In this section we compare 13 crystals of space group C2. With HSE06@PBE in GPAW 26.7.0, we calculate their band gaps, which the table lists. The calculations use crystal structures that we relax beforehand with PBEsol. The column for mean atomic mass needs no calculation, since the formula alone determines it.

| crystal | mean atomic mass (u) | band gap (eV) |
|---|---|---|
| In2Au2Se3O3 | 90.8 | 0.522 |
| Al2Ga4SbAs4P | 65.4 | 1.314 |
| MgZnCd4O6 | 52.9 | 1.591 |
| MgZn2Cd3O6 | 49.0 | 1.806 |
| SiGe2Sn3N8 | 45.8 | 2.076 |
| ZnAl2Te2Se2 | 76.1 | 2.208 |
| Al3InAs2P2 | 50.9 | 2.210 |
| ZnCd2S3 | 64.4 | 2.367 |
| LiNb2AgN3F3 | 40.0 | 2.385 |
| SiSnS4 | 45.8 | 2.676 |
| Zr3Si3N8 | 33.6 | 2.830 |
| KInP2S7 | 40.0 | 3.123 |
| Si3SO8 | 20.4 | 5.945 |

Of all the crystals here, Si3SO8 shows the largest band gap, at 5.945 eV, while In2Au2Se3O3 shows the smallest band gap, at 0.522 eV. As a rule, the table shows a lower mean atomic mass for crystals whose band gap is larger. Compared with MgZnCd4O6, ZnAl2Te2Se2 goes against the trend. It has a larger band gap, 2.208 eV instead of 1.591 eV, and still its mean atomic mass of 76.1 u is higher than the 52.9 u of MgZnCd4O6. We find a further exception in ZnCd2S3 and MgZn2Cd3O6. Although ZnCd2S3 has the larger band gap (2.367 eV for ZnCd2S3, 1.806 eV for MgZn2Cd3O6), its mean atomic mass of 64.4 u is higher than the 49.0 u of MgZn2Cd3O6. Taking the 4 crystals that contain sulfur as one group, we obtain a mean band gap of 3.528 eV. The other crystals give 1.882 eV.